Computed values: lattice parameter c, formation energy and lattice parameter b of crystals of space group C2 that contain molybdenum

This table holds calculated lattice parameter c, formation energy and lattice parameter b for 6 crystals of space group C2 that contain molybdenum. The method was SevenNet-0, run in SevenNet 0.13.0.

| crystal | c (Å) | formation energy (eV/atom) | b (Å) |
|---|---|---|---|
| Co4RuMo3 | 4.75 | 0.020 | 6.634 |
| CoRu4Mo3 | 4.87 | 0.001 | 6.902 |
| Pd7PtMo4 | 4.85 | −0.180 | 8.309 |
| W2MoSiGe5 | 6.75 | −0.116 | 8.333 |
| Pd5Pt3Mo4 | 4.84 | −0.275 | 8.355 |
| Pd3Pt5Mo4 | 4.84 | −0.347 | 8.382 |

For Co4RuMo3, the formation energy is 0.020 eV/atom. No other crystal here reaches that. At the other end stands Pd3Pt5Mo4, with −0.347 eV/atom. Crystals with a higher formation energy mostly have a smaller lattice parameter b. Check W2MoSiGe5 and Pd7PtMo4 for yourself. W2MoSiGe5 has the higher formation energy (−0.116 eV/atom, against −0.180 eV/atom for Pd7PtMo4), yet its lattice parameter b (8.333 Å) is larger than that of Pd7PtMo4 (8.309 Å).